### Crystals of two elements: shear modulus, bulk modulus and longitudinal speed of sound

The following table gives calculated shear modulus, bulk modulus and longitudinal speed of sound for 11 crystals of two elements. The calculations used r2SCAN and were carried out with VASP.

| crystal | shear modulus (GPa) | bulk modulus (GPa) | longitudinal speed of sound (km/s) |
|---|---|---|---|
| Si7C (I-42m) | 85.09 | 117.2 | 9.554 |
| VRu3 (Cu3Au type) | 145.17 | 300.8 | 6.739 |
| Si3Sn (C2/m) | 53.89 | 79.0 | 6.450 |
| NiF2 (P4_2/mnm) | 42.80 | 130.1 | 6.205 |
| AlAs (rock salt) | 43.02 | 91.5 | 5.648 |
| ZnS (zinc blende) | 34.47 | 76.9 | 5.468 |
| NiIr (P4/mmm) | 141.32 | 299.4 | 5.401 |
| ScIr3 (Cu3Au type) | 123.74 | 265.3 | 5.024 |
| TaPt (P4/mmm) | 125.41 | 267.6 | 4.745 |
| HfW2 (cubic Laves) | 103.30 | 235.1 | 4.737 |
| Cu3Ag (Cu3Au type) | 49.85 | 145.4 | 4.704 |

Within the table, the bulk modulus is highest for VRu3, at 300.8 GPa, and lowest for ZnS, at 76.9 GPa. Across the table, the bulk modulus mostly rises with the shear modulus, though not in every case. One case that departs from this is Si3Sn, whose shear modulus of 53.89 GPa exceeds the 42.80 GPa of NiF2, while its bulk modulus of 79.0 GPa is lower than the 130.1 GPa of NiF2.